**Results for crystals that contain indium: band gaps**

The unnamed code was used to calculate band gaps at the HSE03 level for 13 crystals that contain indium, and the table reports the values obtained. Structural relaxation was performed separately, with LDA. Mean atomic mass is listed for reference. It is determined by the formula and not by the calculations.

| crystal | structure | mean atomic mass (u) | band gap (eV) |
|---|---|---|---|
| In2GeS | R3m | 83.58 | 0.000 |
| In2O3 | R-3c | 55.53 | 2.709 |
| Sc3GaInN5 | R3m | 38.94 | 2.037 |
| InMo3Te3 | P6_3/m | 112.21 | 0.000 |
| InMo3Se3 | P6_3/m | 91.37 | 0.000 |
| Lu3GaInN5 | R3m | 77.95 | 2.065 |
| Y3GaInN5 | R3m | 52.13 | 2.089 |
| Ga2InN3 | P3m1 | 49.38 | 1.292 |
| ScAlIn2O6 | Cm | 39.76 | 4.048 |
| In2SiS | R3m | 72.45 | 0.000 |
| InMo3S3 | P6_3/m | 71.26 | 0.000 |
| In2CS | R3m | 68.43 | 0.334 |
| Al3GaInN5 | R3m | 33.55 | 3.745 |

A close match in band gap between Sc3GaInN5 and Lu3GaInN5 (2.037 eV, 2.065 eV) is accompanied by a clear difference in mean atomic mass (38.94 u, 77.95 u). On the whole, mean atomic mass decreases as band gap increases. Entries with a larger band gap mostly show a lower mean atomic mass.

Compare In2O3 (band gap 2.709 eV, mean atomic mass 55.53 u) with Sc3GaInN5 (band gap 2.037 eV, mean atomic mass 38.94 u). Here the crystal with the larger band gap has the higher mean atomic mass. Another exception occurs for Lu3GaInN5 relative to In2CS. Band gap: 2.065 eV for Lu3GaInN5, 0.334 eV for In2CS, so the band gap of Lu3GaInN5 is larger. Mean atomic mass: 77.95 u for Lu3GaInN5, 68.43 u for In2CS, so the mean atomic mass of Lu3GaInN5 is higher. Averaged over the 4 crystals that contain sulfur, the band gap is 0.084 eV. Averaged over the rest, it is 1.998 eV.

Synthesizability is outside the scope of these calculations, and some of the crystals exist only on paper.